## Results for crystals of two elements: formation energy and Fermi velocity

Below are 15 crystals of two elements, each with its formation energy and Fermi velocity as calculated with rev-vdW-DF2 in CP2K 2026.2.

```
crystal	structure	formation energy (eV/atom)	mean Fermi velocity (×10⁵ m/s)
InSn	Cmme	0.0231	10.16
InSe	rock salt	-0.4733	8.18
NbAs2	I4/mmm	-0.3514	7.89
PtGe2	fluorite	-0.2734	7.44
ScSe	rock salt	-1.6898	6.46
ScH2	fluorite	-0.7284	5.44
ScAg	CsCl type	-0.2926	4.36
HfN	wurtzite	-1.5477	4.15
TiAu	P4/nmm	-0.4851	3.98
WN	I4/mmm	-0.3184	3.83
TiTa	CsCl type	0.1157	3.76
NbRu	CsCl type	-0.1492	3.36
WAs	wurtzite	0.5182	3.31
ScCd	CsCl type	-0.3066	3.24
ScBr2	fluorite	-1.4656	1.18
```

Sorting by formation energy leaves the Fermi velocity without a recognizable pattern. Of all entries, WAs reaches the highest formation energy (0.5182 eV/atom), while ScSe shows the lowest (-1.6898 eV/atom). For the 5 crystals that contain scandium, the mean formation energy comes to -0.8966 eV/atom. The remaining crystals average -0.2942 eV/atom.